Using the unnamed code with PBE, the density and volume per atom were calculated for 14 crystals of space group Cmmm. The table below shows what came out. The mean atomic mass is not a result of the calculations. It follows directly from the chemical formula.

<table>
<tr><th>crystal</th><th>density (g/cm³)</th><th>mean atomic mass (u)</th><th>volume per atom (Å³)</th></tr>
<tr><td>MnRhBi3</td><td>10.22</td><td>156.96</td><td>25.50</td></tr>
<tr><td>CaYB2</td><td>2.25</td><td>37.65</td><td>27.75</td></tr>
<tr><td>K4Br3</td><td>1.67</td><td>56.59</td><td>56.37</td></tr>
<tr><td>Co</td><td>7.54</td><td>58.93</td><td>12.97</td></tr>
<tr><td>HfMo</td><td>12.39</td><td>137.22</td><td>18.39</td></tr>
<tr><td>CaAu4</td><td>8.70</td><td>165.59</td><td>31.61</td></tr>
<tr><td>Sc6H</td><td>3.07</td><td>38.68</td><td>20.91</td></tr>
<tr><td>Ba2S</td><td>4.32</td><td>102.24</td><td>39.29</td></tr>
<tr><td>GeSn5</td><td>6.93</td><td>111.03</td><td>26.61</td></tr>
<tr><td>Li3AgB5</td><td>2.72</td><td>20.30</td><td>12.38</td></tr>
<tr><td>AlO2</td><td>2.30</td><td>19.66</td><td>14.17</td></tr>
<tr><td>MgCd3S4</td><td>5.06</td><td>61.22</td><td>20.10</td></tr>
<tr><td>GeP4</td><td>3.67</td><td>39.31</td><td>17.81</td></tr>
<tr><td>ZrNb2N3</td><td>6.91</td><td>53.18</td><td>12.78</td></tr>
</table>

Comparing any two crystals in the table, the one with the higher mean atomic mass will usually have the higher density too. This is a general pattern rather than a rule without exceptions. One exception is given by K4Br3 and Sc6H, with values of mean atomic mass of 56.59 u and 38.68 u and values of density of 1.67 g/cm³ and 3.07 g/cm³. Here the crystal with the higher mean atomic mass, K4Br3, has the lower density. Why is K4Br3 the less dense of the two, even though its atoms are heavier? The answer is the room they take up. The volume per atom is 56.37 Å³ for K4Br3, against 20.91 Å³ for Sc6H. Density is the mean atomic mass divided by the volume per atom, so the extra room more than makes up for the heavier atoms.